Energy above the bulk, band gap and mean nearest-neighbour distance calculated for single layers

The table lists the energy above the bulk, band gap and mean nearest-neighbour distance of 6 single layers, calculated with PBE+D3(BJ) in VASP.

```
crystal,energy above the bulk (J/m²),band gap (eV),mean nearest-neighbour distance (Å)
HfTaSe4,0.529,0.00,2.62
HfTiSe4,0.481,0.00,2.59
Hf3TeSe5,0.422,0.32,2.69
In2SbI,0.243,0.78,2.94
PtAsBr,0.421,1.62,2.55
Sb2I3Cl3,0.186,2.43,2.82
```

Among these crystals, the energy above the bulk is highest for HfTaSe4, at 0.529 J/m², and lowest for Sb2I3Cl3, at 0.186 J/m². In general, the band gap is smaller where the energy above the bulk is higher.

PtAsBr and In2SbI run against this tendency. The energy above the bulk is 0.421 J/m² for PtAsBr and 0.243 J/m² for In2SbI, but the band gap of PtAsBr, 1.62 eV, is larger than that of In2SbI, 0.78 eV. The 3 crystals that contain selenium have a mean energy above the bulk of 0.477 J/m². For the others, the mean is 0.283 J/m².